# Band gap, work function, surface energy and mean nearest-neighbour distance for a set of films that contain phosphorus

The table lists the band gap, work function, surface energy and mean nearest-neighbour distance of 7 films that contain phosphorus, calculated with PBEsol in GPAW 26.7.0.

\begin{tabular}{lrrrrrr}
\hline
crystal & crystal structure & film & band gap (eV) & work function (eV) & surface energy (J/m²) & mean nearest-neighbour distance (Å) \\
\hline
PdP2(001) & C2/c & 9.9 Å & 0.000 & 5.1 & 1.653 & 2.228 \\
BeGeAsP(11-20) & R3m & 9.4 Å & 0.000 & 5.0 & 0.902 & 2.221 \\
MoP2(010) & Cmc2\_1 & 5.6 Å & 0.000 & 5.0 & 1.571 & 2.283 \\
RuP2(110) & Pnnm & 7.7 Å & 0.000 & 4.9 & 2.010 & 2.316 \\
ZrCuSiP(100) & P4/nmm & 7.1 Å & 0.000 & 4.7 & 2.015 & 2.418 \\
TaNbAsP(010) & Cm & 5.1 Å & 0.000 & 4.6 & 2.755 & 2.470 \\
As3P(10-11) & R-3m & 21.7 Å & 0.000 & 4.5 & 0.390 & 2.407 \\
\hline
\end{tabular}

TaNbAsP(010) has the largest mean nearest-neighbour distance of all entries, 2.470 Å, while BeGeAsP(11-20) has the smallest mean nearest-neighbour distance, 2.221 Å. A larger mean nearest-neighbour distance is mostly accompanied by a smaller work function in this table. Compared with BeGeAsP(11-20), PdP2(001) has a larger mean nearest-neighbour distance (2.228 Å against 2.221 Å) and nevertheless a larger work function (5.1 eV against 5.0 eV).